Data set: work function and density of states near the Fermi level of films that contain calcium

This table lists the work function and density of states near the Fermi level of 7 films that contain calcium. We calculate all values with PBEsol in VASP.

| crystal | crystal structure | film | work function (eV) | DOS within 0.2 eV of the Fermi level (states/eV per atom) |
|---|---|---|---|---|
| SrCaCd2(110) | – | 11 Å, Ca at the surface | 3.041 | 0.846 |
| CaAg(001) | – | 14 Å, Ag at the surface | 3.115 | 0.623 |
| Ca2GaSb(010) | Amm2 | 4.6 Å | 3.235 | 0.978 |
| CaHg(110) | – | 10 Å, Hg at the surface | 3.276 | 0.752 |
| CaNi2Si2(100) | I4/mmm | 3.9 Å | 3.960 | 0.785 |
| Sr3CaZn2P3Br3(110) | – | 9 Å, Zn at the surface | 4.079 | 0.531 |
| CaPd2SbAs(100) | – | 9 Å, Sb at the surface | 4.257 | 0.509 |

The data show a tendency for the work function to fall as the density of states near the Fermi level rises, so crystals with a higher density of states near the Fermi level mostly show a smaller work function. CaNi2Si2(100) and CaAg(001) run against this tendency: CaNi2Si2(100) has the higher density of states near the Fermi level (0.785 states/eV per atom against 0.623 states/eV per atom), yet its work function is larger (3.960 eV against 3.115 eV). The work function ranges from 3.041 eV for SrCaCd2(110) to 4.257 eV for CaPd2SbAs(100).